**Density of states near the Fermi level, change in volume per atom and distance to the site's neighbours for point defects in crystals that contain silver**

Listed below are 11 point defects in crystals that contain silver with their density of states near the Fermi level, change in volume per atom and distance to the site's neighbours, all calculated with PBE in VASP 6.6.1.

| crystal | crystal structure | defect | DOS within 0.4 eV of the Fermi level (states/eV per atom) | change in volume (%) | mean distance to neighbours (Å) |
|---|---|---|---|---|---|
| Ag5Pb2O6 | P-31m | 16.7% As | 0.14 | -2.448 | 1.93 |
| TaCo2Ag | P4/mmm | 25% V | 0.65 | -1.787 | 2.65 |
| Al4Ni2AgRu | R-3m | 25% Si | 0.36 | -1.633 | 2.73 |
| Ag | C2/m | 6.25% Pt | 0.28 | -1.226 | 2.90 |
| ZnAg2 | I4/mmm | Li-doped, cell of 27 atoms | 0.26 | -0.199 | 2.83 |
| Ni4CuAgSn2 | R-3m | 25% Co, +1.6% biaxial strain in the (0001) plane | 0.72 | -0.002 | 2.81 |
| CuAg2Sn | Pmm2 | 12.5% Au | 0.27 | 0.086 | 2.95 |
| Ba2LaAg3O7 | Pmmm | 14.3% N | 0.44 | 0.276 | 2.00 |
| AgSnSe2 | R-3m | 14.3% Pb | 0.29 | 0.795 | 3.02 |
| InAg3 | C2/m | 25% Pb | 0.30 | 2.611 | 3.18 |
| Ag3Sb | Pmm2 | 16.7% Cd | 0.34 | 3.632 | 3.08 |

At 3.18 Å, the distance to the site's neighbours of InAg3 with 25% Pb is the largest listed. Ag5Pb2O6 with 16.7% As sits at the other end with 1.93 Å. In general, a larger distance to the site's neighbours goes with a larger change in volume per atom in this table. Ag with 6.25% Pt and Ba2LaAg3O7 with 14.3% N run against this tendency: Ag with 6.25% Pt has the larger distance to the site's neighbours of the two (2.90 Å against 2.00 Å), yet its change in volume per atom is smaller (-1.226 % against 0.276 %).